For this table we took 10 crystals of space group P-62m and ran LDA calculations in VASP to get their density and volume per atom. Mean atomic mass was taken straight from the formula rather than from the calculations.

| crystal | mean atomic mass (u) | density (g/cm³) | volume per atom (Å³) |
|---|---|---|---|
| MgCd5 | 98 | 8.2 | 19.9 |
| TaN | 97 | 14.7 | 11.0 |
| ZrRuAs | 89 | 9.3 | 15.8 |
| La2O3 | 65 | 5.0 | 21.8 |
| YAlCu | 60 | 5.5 | 18.0 |
| YAlNi | 58 | 5.7 | 17.1 |
| Ni2P | 49 | 7.8 | 10.5 |
| Mg5Pd | 38 | 3.4 | 18.3 |
| CaMg2 | 30 | 1.9 | 26.4 |
| Li5Mg | 10 | 0.9 | 18.7 |

Of all the crystals, CaMg2 had the largest volume per atom, 26.4 Å³, and Ni2P had the smallest volume per atom, 10.5 Å³. We saw density run against volume per atom in the main, so that a larger volume per atom usually went with a lower density. One exception was MgCd5 against YAlCu. MgCd5 had the larger volume per atom (19.9 Å³ against 18.0 Å³), yet its density was higher, 8.2 g/cm³ against 5.5 g/cm³. Even with more volume per atom, MgCd5 beat YAlCu in density, since its average atomic mass was 98 u and that of YAlCu was only 60 u. Another case like that was ZrRuAs versus Ni2P. The volume per atom of ZrRuAs came out at 15.8 Å³ and that of Ni2P at 10.5 Å³, so ZrRuAs was ahead there, but the density of ZrRuAs was higher at 9.3 g/cm³, compared with 7.8 g/cm³ for Ni2P. ZrRuAs took up more room per atom than Ni2P, yet it came out denser. That was because its mean atomic mass was higher: 89 u compared with 49 u. Among the 4 crystals that contain magnesium, the average volume per atom was 20.8 Å³, against 15.7 Å³ among all the others.

With LDA, volumes tend to come out a little smaller than measured, which makes densities a little too high.